The table below lists the density, mean nearest-neighbour distance and Fermi velocity of 6 crystals of three elements, calculated with WC in SIESTA. The mean atomic mass follows from the chemical formula, so it does not depend on the calculations.

| crystal | density (g/cm³) | mean atomic mass (u) | mean nearest-neighbour distance (Å) | mean Fermi velocity (×10⁵ m/s) |
|---|---|---|---|---|
| InCu2Ag (F-43m) | 9.47 | 87 | 2.7106 | 13.001 |
| GeSn2C (R3m) | 5.94 | 81 | 2.3415 | 4.464 |
| Ni2CuSn (F-43m) | 9.66 | 75 | 2.5577 | 6.182 |
| AlNi2Mo (Heusler) | 7.92 | 60 | 2.5387 | 3.226 |
| AlCu2Ag (F-43m) | 8.00 | 65 | 2.6040 | 12.632 |
| ZrMoN2 (P-3m1) | 8.15 | 54 | 2.2150 | 3.443 |

Among these crystals, InCu2Ag has the highest Fermi velocity, at 13.001 ×10⁵ m/s, and AlNi2Mo the lowest, at 3.226 ×10⁵ m/s. Crystals with a higher Fermi velocity tend to have a larger mean nearest-neighbour distance as well. The comparison of GeSn2C with AlNi2Mo departs from the trend: the Fermi velocity is 4.464 ×10⁵ m/s for GeSn2C and 3.226 ×10⁵ m/s for AlNi2Mo, but the mean nearest-neighbour distance is 2.3415 Å and 2.5387 Å, so GeSn2C has the smaller value. Splitting the table by whether the crystals contain copper gives a mean Fermi velocity of 10.605 ×10⁵ m/s for those 3 and 3.711 ×10⁵ m/s for the rest.